For 16 crystals of three elements, densities of states near the Fermi level were calculated with LDA in FLEUR and are tabulated below. The geometries come from an earlier r2SCAN relaxation. Unlike the other columns, the mean atomic mass follows from the formula alone.

```
crystal            mean atomic mass (u)  DOS within 0.2 eV of the Fermi level (states/eV per atom)
Al3AsN2 (I-4m2)                      31                                                      0.074
Ti3NiS6 (R-3)                        39                                                      0.375
Ti3Al2Mo (P-3m1)                     49                                                      0.469
NbCo6Mo (P4/mmm)                     68                                                      1.205
LuNi2Si2 (I4/mmm)                    70                                                      0.600
Ta3NbC4 (Cmmm)                       85                                                      0.332
PtIrSi2 (Pmc2_1)                    111                                                      0.146
Ta3NbSi2 (Fmm2)                     115                                                      0.602
SiSn2Pb (P-4m2)                     118                                                      0.137
HfAg5Sn2 (Pmm2)                     119                                                      0.415
Cu3Au3Sn2 (P-6m2)                   127                                                      0.273
LaIr3Si2 (P6/mmm)                   129                                                      0.246
Pd2Pt4Ge3 (Amm2)                    135                                                      0.237
Nb2PtW (Amm2)                       141                                                      1.018
CaSnBi2 (P4/mmm)                    144                                                      0.560
Pt6Si2Ge (Fmmm)                     144                                                      0.264
```

NbCo6Mo shows the highest density of states near the Fermi level here (1.205 states/eV per atom), while Al3AsN2 shows the lowest (0.074 states/eV per atom). In this set, the density of states near the Fermi level does not follow the mean atomic mass in any clear way. The 4 crystals that contain niobium have a mean density of states near the Fermi level of 0.789 states/eV per atom, the others one of 0.316 states/eV per atom.